The table below lists the band gap and effective hole mass of 9 crystals that contain phosphorus, all calculated with r2SCAN+rVV10 in VASP 6.6.1. The crystal structures were relaxed beforehand with a different method, PBE.

```
crystal       structure  band gap (eV)  hole mass (mₑ)
Al3GaB2As5P          Cm           0.45             0.3
In8As3P5             Pm           0.48             0.1
Al3GaB2As4P2         Cm           0.54             0.3
Al6Sb3AsP2           Cm           0.76             0.2
Al3GaB2AsP5          Cm           0.97             0.3
Cd4P6ICl             C2           1.39             0.5
Al5As3P2            R3m           1.69             0.3
Al6AsP5            P3m1           1.93             0.4
AgBiP2Se6          P2_1           2.01             2.5
```

In this set, AgBiP2Se6 stands at the top in effective hole mass, with 2.5 mₑ, and In8As3P5 at the bottom, with 0.1 mₑ. A larger band gap usually goes together with a larger effective hole mass in this table.

Not every pair follows this rule. With 0.76 eV against 0.45 eV, Al6Sb3AsP2 has a larger band gap than Al3GaB2As5P, but its effective hole mass is smaller: 0.2 mₑ compared with 0.3 mₑ. Averaged over the 6 crystals that contain aluminium, the effective hole mass is 0.3 mₑ. For the remaining crystals the mean is 1.0 mₑ.